Listed below are the lattice parameter a, density and maximum zone-centre phonon frequency without LO shift of 15 crystals with the cubic perovskite structure. The values were calculated with UPET 0.3.1 at the PET-MAD-S 1.6 level.

\begin{tabular}{lrrr}
\hline
crystal & a (Å) & density (g/cm³) & max. phonon at Γ, no LO shift (cm⁻¹) \\
\hline
NaTaO3 & 3.946 & 6.807 & 562.72 \\
RbCdF3 & 4.408 & 4.942 & 429.09 \\
PbZrO3 & 4.157 & 8.009 & 550.68 \\
KPtF3 & 4.318 & 6.006 & 453.91 \\
CaLiF3 & 3.696 & 3.420 & 593.37 \\
AgHgH3 & 3.870 & 8.921 & 1226.03 \\
RbZnF3 & 4.104 & 4.994 & 376.13 \\
CsCdF3 & 4.473 & 5.611 & 378.75 \\
AgWO3 & 3.891 & 9.576 & 621.80 \\
LiTaO3 & 3.930 & 6.451 & 607.07 \\
RbMgF3 & 4.056 & 4.151 & 408.96 \\
KCdF3 & 4.376 & 4.132 & 454.68 \\
LiPbF3 & 3.870 & 7.770 & 463.34 \\
BaMoO3 & 4.040 & 7.083 & 514.41 \\
LaAlO3 & 3.777 & 6.594 & 652.69 \\
\hline
\end{tabular}

The maximum zone-centre phonon frequencies without LO shift range from 376.13 cm⁻¹ for RbZnF3 to 1226.03 cm⁻¹ for AgHgH3. A higher maximum zone-centre phonon frequency without LO shift is generally accompanied by a smaller lattice parameter a, although the trend is not strict. This tendency is not followed by NaTaO3 and LiPbF3. Although the maximum zone-centre phonon frequency without LO shift of NaTaO3 is higher (562.72 cm⁻¹ against 463.34 cm⁻¹), its lattice parameter a of 3.946 Å is larger than the 3.870 Å of LiPbF3. A mean maximum zone-centre phonon frequency without LO shift of 444.78 cm⁻¹ is found for the 8 crystals that contain fluorine, and of 676.49 cm⁻¹ for the others.